Computed values for crystals that contain barium: band gaps

This table contains 9 crystals that contain barium. Their band gaps were not taken from experiment but calculated with r2SCAN in GPAW 26.7.0. Do not count the mean atomic mass among the results. You can work it out from the formula.

```
crystal                   mean atomic mass (u)  band gap (eV)
Ba3Ta2NiO9 (P-3m1)                          65           2.99
BaCaHf2O6 (I-42m)                           63           4.67
BaWO3 (cubic perovskite)                    74           0.00
BaFe2SnO6 (P4/mmm)                          46           0.00
Ba3Si6N2O12 (P-3)                           35           5.35
Ba3CaRu2S9 (P-3m1)                          63           0.00
Ba3HfSn2O9 (P-3m1)                          65           3.36
BaZn2AsP (P4mm)                             75           0.17
BaNb2PbO6 (I4/mmm)                          63           0.00
```

In this table, knowing the band gap of a crystal tells you little about its mean atomic mass. The two are not clearly linked.